**Band gap and volume per atom for a set of crystals that contain silicon**

What follows is a table of 13 crystals that contain silicon with their band gap and volume per atom, each value calculated with PBE in ABINIT.

| crystal | structure | band gap (eV) | volume per atom (Å³) |
|---|---|---|---|
| SiSn2Pb | Pmm2 | 0.000 | 33.9 |
| MgSc2Si2 | P4mm | 0.000 | 26.1 |
| SiGe2Sn | P-4m2 | 0.000 | 25.7 |
| Mg2Si | antifluorite | 0.217 | 21.5 |
| Si2Sn | I4/mmm | 0.000 | 19.8 |
| SiO2 | C2 | 5.614 | 17.5 |
| NbRuSi | half-Heusler | 0.000 | 17.2 |
| Si2GeO6 | C222 | 4.501 | 14.8 |
| RuSi | P2_13 | 0.228 | 13.3 |
| SiSnC2 | P-4m2 | 1.161 | 13.2 |
| Si3SnC4 | P3m1 | 1.118 | 11.9 |
| SiGeSn2O8 | Imm2 | 1.441 | 10.7 |
| SiC | R3m | 1.960 | 10.5 |

The volume per atom tends to move opposite to the band gap, in the sense that crystals whose band gap is larger mostly have a smaller volume per atom. Not every pair fits, though. SiO2 has a band gap of 5.614 eV and Si3SnC4 one of 1.118 eV, so SiO2 is the one with the larger band gap, and still its volume per atom of 17.5 Å³ is larger than the 11.9 Å³ of Si3SnC4. Averaged over the 3 crystals that contain carbon, the volume per atom is 11.9 Å³, compared with 20.1 Å³ for the rest.